Table of mean nearest-neighbour distance and band gap for crystals of space group R3

The following table contains the mean nearest-neighbour distance and band gap of 8 crystals of space group R3. None of the values are measured. They were obtained from calculations with PBEsol in VASP 6.6.1.

```
crystal      mean nearest-neighbour distance (Å)  band gap (eV)
Li2TaOsO6                                 1.9606            0.0
NaLiMoSnO6                                1.9773            2.3
AlIn2N3                                   1.9931            0.6
InNi2BiO6                                 1.9947            0.0
MnAlBi2O6                                 2.0065            0.0
GaIn5N6                                   2.0659            0.0
Mg3Zn3Se2S4                               2.3739            2.1
GaIn6Sb7                                  2.7612            0.0
```

Knowing the band gap of a crystal in this table does not allow a reliable guess at its mean nearest-neighbour distance. The mean nearest-neighbour distance ranges from 1.9606 Å for Li2TaOsO6 to 2.7612 Å for GaIn6Sb7.